For 16 point defects in crystals that contain aluminium, the change in volume per atom and distance to the site's neighbours were calculated with MACE-MPA-0. The calculations were run in MACE, and the results are collected in the table.

| crystal | crystal structure | defect | change in volume (%) | mean distance to neighbours (Å) |
|---|---|---|---|---|
| ScAl2InO6 | R3 | Zn-doped, cell of 40 atoms | 2.95 | 2.1191 |
| AlIn3N4 | Cm | O-doped, cell of 32 atoms | 0.13 | 2.2111 |
| Ti3Ta3Al2C4 | P3m1 | 11.1% Hf | 1.33 | 2.2436 |
| AlIn5N6 | P3m1 | O-doped, cell of 48 atoms | 0.30 | 2.2561 |
| AlFeBi2O6 | R3 | Cd-doped, cell of 30 atoms | −2.51 | 2.3936 |
| Al5In2P7 | R3m | Zn-doped, cell of 42 atoms | 0.12 | 2.4320 |
| BaAl2P2 | P6_3/mmc | 6.25% Ge | 0.84 | 2.4894 |
| AlNi | CsCl type | Ga-doped, cell of 32 atoms | 0.20 | 2.5072 |
| AlGaInP3 | P3m1 | Hg-doped, cell of 24 atoms | −0.46 | 2.5417 |
| Al2CuRu | Cmme | Co-doped, cell of 32 atoms | −0.18 | 2.6682 |
| Al2Cu | I4/mcm | 6.25% Mg | 1.65 | 2.6769 |
| Al5Sb2As2P | Cm | Te-doped, cell of 30 atoms | −0.22 | 2.7205 |
| Al2In3Sb3As2 | R3m | 11.1% Sn | −0.11 | 2.7744 |
| TiTa2NbAl12 | Pmmm | Sc-doped, cell of 32 atoms | 1.11 | 2.8368 |
| Ti3Al | P6_3/mmc | Mg-doped, −2.25% biaxial strain in the (0001) plane, cell of 24 atoms | 0.28 | 2.8452 |
| AlAg4 | R-3m | 25% In | 9.23 | 3.0543 |

The change in volume per atom of AlAg4 with 25% In, 9.23 %, is the largest value in the table. At the other end, −2.51 % is obtained for Cd-doped AlFeBi2O6. When the distance to the site's neighbours and the change in volume per atom are compared across the table, no consistent relation is found.